Calculated density and lattice parameter a of crystals of the NiAs type that contain arsenic

The table below gives the density and lattice parameter a of 8 crystals of the NiAs type that contain arsenic, as calculated with PET-OMat-S in UPET. Unlike the other columns, the mean atomic mass requires no calculation, being fixed by the formula.

```
crystal,mean atomic mass (u),density (g/cm³),a (Å)
AlAs,51,4.5,3.7565
BAs,43,5.6,3.2721
GaAs,72,6.1,3.7122
CrAs,63,6.4,3.6609
InAs,95,6.5,3.9938
VAs,63,6.8,3.3004
FeAs,65,7.6,3.6429
PtAs,135,12.3,3.9028
```

Of the crystals in the table, InAs has the largest lattice parameter a, at 3.9938 Å, and BAs the smallest, at 3.2721 Å. In general, a higher mean atomic mass is accompanied by a larger lattice parameter a, though the relation is not strict. The tendency does not hold for FeAs and AlAs. With a mean atomic mass of 65 u, FeAs lies above AlAs at 51 u, yet the lattice parameter a of FeAs is smaller, with 3.6429 Å against 3.7565 Å. Replacing one element by the next heavier member of its group does not alter the lattice parameter a in a consistent direction, as BAs 3.2721 Å, AlAs 3.7565 Å, GaAs 3.7122 Å, InAs 3.9938 Å shows.